## Crystals with the Heusler structure and their calculated density, transverse speed of sound and lattice parameter a

Here we collect 7 crystals with the Heusler structure together with their density, transverse speed of sound and lattice parameter a. Every value was calculated with PET-OMat-S, using UPET 0.3.1.

<table>
<tr><th>crystal</th><th>density (g/cm³)</th><th>transverse speed of sound (km/s)</th><th>a (Å)</th></tr>
<tr><td>Ac2ZnSn</td><td>8.2</td><td>1.413</td><td>8.03</td></tr>
<tr><td>ScInPd2</td><td>8.7</td><td>1.921</td><td>6.59</td></tr>
<tr><td>AlRu2Mo</td><td>9.5</td><td>2.767</td><td>6.11</td></tr>
<tr><td>Ac2ZnPb</td><td>9.0</td><td>1.168</td><td>8.12</td></tr>
<tr><td>Ti2RuMo</td><td>8.0</td><td>2.670</td><td>6.24</td></tr>
<tr><td>Zr2MnAl</td><td>6.1</td><td>2.308</td><td>6.59</td></tr>
<tr><td>Ac2ZnGe</td><td>8.3</td><td>1.597</td><td>7.79</td></tr>
</table>

The transverse speed of sound ranges from 1.168 km/s for Ac2ZnPb up to 2.767 km/s for AlRu2Mo. The transverse speed of sound and the lattice parameter a tend to move in opposite directions: crystals with a higher transverse speed of sound usually have a smaller lattice parameter a. A clear trend appears in Ac2ZnGe 1.597 km/s, Ac2ZnSn 1.413 km/s, Ac2ZnPb 1.168 km/s: as one element moves down its group, the transverse speed of sound goes down at each step. Of the crystals in the table, 3 contain actinium. Their mean transverse speed of sound is 1.393 km/s, while that of the others is 2.417 km/s.